### Density of states near the Fermi level and defect formation energy of carbon interstitials

This brief covers 11 carbon interstitials. For each, it gives density of states near the Fermi level and defect formation energy. The values come from r2SCAN calculations run in GPAW.

| crystal | crystal structure | defect | DOS within 0.4 eV of the Fermi level (states/eV per atom) | defect formation energy (eV) |
|---|---|---|---|---|
| RuB2 | Pmmn | C interstitial, cell of 25 atoms | 0.2 | 5.462 |
| TiNbAlC | P-3m1 | C interstitial, cell of 33 atoms | 0.4 | 1.489 |
| LuH2 | fluorite | C interstitial, cell of 25 atoms | 0.1 | 1.358 |
| Ta2NbC3 | P-3m1 | C interstitial, cell of 25 atoms | 0.3 | 5.348 |
| TiMo6 | C2/m | C interstitial, cell of 29 atoms | 0.6 | 0.719 |
| Al4CuRu | P4/mmm | C interstitial, cell of 25 atoms | 0.3 | 0.924 |
| Ti8N5 | P-4m2 | C interstitial, cell of 27 atoms | 0.5 | -1.920 |
| TiB2 | P6/mmm | C interstitial, cell of 25 atoms | 0.2 | 6.354 |
| V2H | I4_1/amd | C interstitial, cell of 25 atoms | 0.5 | -0.629 |
| BaSi2 | CdI2 type | C interstitial, cell of 28 atoms | 0.3 | 2.357 |
| NiGe2 | fluorite | C interstitial, cell of 25 atoms | 0.4 | 4.090 |

The trend is negative. A higher defect formation energy usually comes with a lower density of states near the Fermi level. Not every pair fits. For the C interstitial in Ta2NbC3, the defect formation energy is 5.348 eV, higher than the 1.358 eV of the C interstitial in LuH2. Its density of states near the Fermi level of 0.3 states/eV per atom is higher than the 0.1 states/eV per atom of the C interstitial in LuH2. The C interstitial in NiGe2 and the C interstitial in Al4CuRu form another exception. The C interstitial in NiGe2 has the higher defect formation energy, at 4.090 eV against 0.924 eV. Yet its density of states near the Fermi level is higher, at 0.4 states/eV per atom against 0.3 states/eV per atom. At the top of the defect formation energy range is the C interstitial in TiB2, with 6.354 eV. At the bottom is the C interstitial in Ti8N5, with -1.920 eV. The defects are neutral. Their energies refer to atoms exchanged with the pure elements.